## Effective hole mass and density of crystals of space group P3m1

The following table gives calculated values of effective hole mass and density for 8 crystals of space group P3m1. All calculations used rev-vdW-DF2 and were run in Quantum ESPRESSO 7.5.

```
crystal     hole mass (mₑ)  density (g/cm³)
Ca3SnI8                2.4             4.31
Mo2Te3Se               1.6             7.46
PtSnS4                 1.1             5.80
CdPb2Br6               1.0             5.61
W2TeSe3                1.0             9.30
Mo2SeS3                0.8             5.48
GaGe2BiS5              0.5             5.08
Ge2BiSbTe5             0.1             6.71
```

At one end of the density range stands W2TeSe3 with 9.30 g/cm³. At the other end stands Ca3SnI8 with 4.31 g/cm³. Within this set, the effective hole mass does not follow the density in any clear way. Of the crystals in the table, 3 contain tellurium. Their mean density is 7.82 g/cm³, against 5.26 g/cm³ for the others.